A table of change in volume per atom and substitution energy for chlorine-doped crystals

This table lists the change in volume per atom and substitution energy of 11 chlorine-doped crystals. The values were calculated with PET-OMat-S in UPET 0.3.1.

```
crystal     crystal structure                      defect  change in volume (%)  substitution energy (eV)
HfN                 rock salt  Cl-doped, cell of 54 atoms                   2.0                     4.875
Cu2ZnSnSe4              I-42m  Cl-doped, cell of 32 atoms                   0.5                    -0.197
LiFeP                  P4/nmm  Cl-doped, cell of 24 atoms                  -0.1                     1.588
Co2B                   I4/mcm  Cl-doped, cell of 24 atoms                   5.1                     4.496
IrSbS                  Pmn2_1  Cl-doped, cell of 24 atoms                   1.4                     0.848
Cd4Hg2Se5S               P3m1  Cl-doped, cell of 36 atoms                   1.0                    -0.606
YB2C2                  P4/mbm  Cl-doped, cell of 40 atoms                   4.5                     5.166
Ti5S8                    C2/m  Cl-doped, cell of 26 atoms                   1.0                    -0.131
ZrHfN2                    P-1  Cl-doped, cell of 32 atoms                   3.3                     4.298
Mg4Te3Se                P-4m2  Cl-doped, cell of 32 atoms                   0.6                     0.310
CdTe              zinc blende  Cl-doped, cell of 32 atoms                   0.0                    -0.435
```

- When the substitution energy is higher, the change in volume per atom is usually larger too.
- The trend does not hold for Cl-doped LiFeP and Cl-doped Cd4Hg2Se5S. Cl-doped LiFeP has a substitution energy of 1.588 eV, while Cl-doped Cd4Hg2Se5S has -0.606 eV. However, Cl-doped LiFeP has a change in volume per atom of -0.1 %, which is smaller than the 1.0 % of Cl-doped Cd4Hg2Se5S.
- Of the crystals in the table, 3 contain selenium. Their mean substitution energy is -0.164 eV. The mean substitution energy of all others is 2.588 eV.
- The substitution energy ranges from -0.606 eV for Cl-doped Cd4Hg2Se5S to 5.166 eV for Cl-doped YB2C2.

All defects here carry no charge. The energies refer to atoms exchanged with the pure elements.